# Point defects in crystals that contain zinc: outward shift of the neighbours and maximum shift of a host atom

The table below lists the outward shift of the neighbours and maximum shift of a host atom of 11 point defects in crystals that contain zinc, as calculated with LDA in GPAW 26.7.0.

```
crystal     crystal structure                                                                                         defect  mean outward shift of neighbours (Å)  max. shift of a host atom (Å)
ZnGa2Se2S2               Cmm2                                                                   Ga vacancy, cell of 27 atoms                                -0.528                          0.825
Na2Zn3Te4               P-43m                                                     Na vacancy (site 2 of 2), cell of 35 atoms                                -0.373                          0.373
Zn3CdSe3S                 R3m                                                                   Cd vacancy, cell of 31 atoms                                -0.258                          0.290
ZnSiAsP                   R3m                                                                   Zn vacancy, cell of 27 atoms                                -0.255                          0.288
ZnCdSe2                 P-4m2                                                                   Cd vacancy, cell of 31 atoms                                -0.253                          0.271
Zn2Cd2SeS3               Pmm2                                            S vacancy (next to 2 Cd and 2 Zn), cell of 31 atoms                                -0.220                          0.636
ZnS                    P6_3mc                                                     Zn vacancy (site 2 of 3), cell of 35 atoms                                -0.102                          0.134
Mg2ZnO3                 P-3m1  O vacancy (next to 3 Mg and 3 Zn), +1.2% biaxial strain in the (0001) plane, cell of 23 atoms                                -0.039                          0.138
Zn5TeC2                 P-62m             Zn vacancy (site 2 of 2), −2% biaxial strain in the (0001) plane, cell of 23 atoms                                -0.008                          0.379
ZnSiN2                   P3m1                                                                   Zn vacancy, cell of 35 atoms                                 0.011                          0.079
ZnSiP2                  I-42d                                                             P-on-Zn antisite, cell of 32 atoms                                 0.038                          0.053
```

Of the crystals listed, the P-on-Zn antisite in ZnSiP2 has the largest outward shift of the neighbours, at 0.038 Å, and the Ga vacancy in ZnGa2Se2S2 the smallest, at -0.528 Å. A larger maximum shift of a host atom tends to go with a smaller outward shift of the neighbours in this table. An exception is found in the Zn vacancy in Zn5TeC2 and the Cd vacancy in ZnCdSe2: the Zn vacancy in Zn5TeC2 has the larger maximum shift of a host atom of the two (0.379 Å against 0.271 Å), yet its outward shift of the neighbours is larger than that of the Cd vacancy in ZnCdSe2 (-0.008 Å against -0.253 Å). Averaged over the 4 crystals that contain selenium, the outward shift of the neighbours is -0.315 Å, and averaged over the others, -0.104 Å. The Na vacancy in Na2Zn3Te4 (maximum shift of a host atom 0.373 Å, outward shift of the neighbours -0.373 Å) and the Zn vacancy in Zn5TeC2 (maximum shift of a host atom 0.379 Å, outward shift of the neighbours -0.008 Å) agree closely in the first property but not in the second.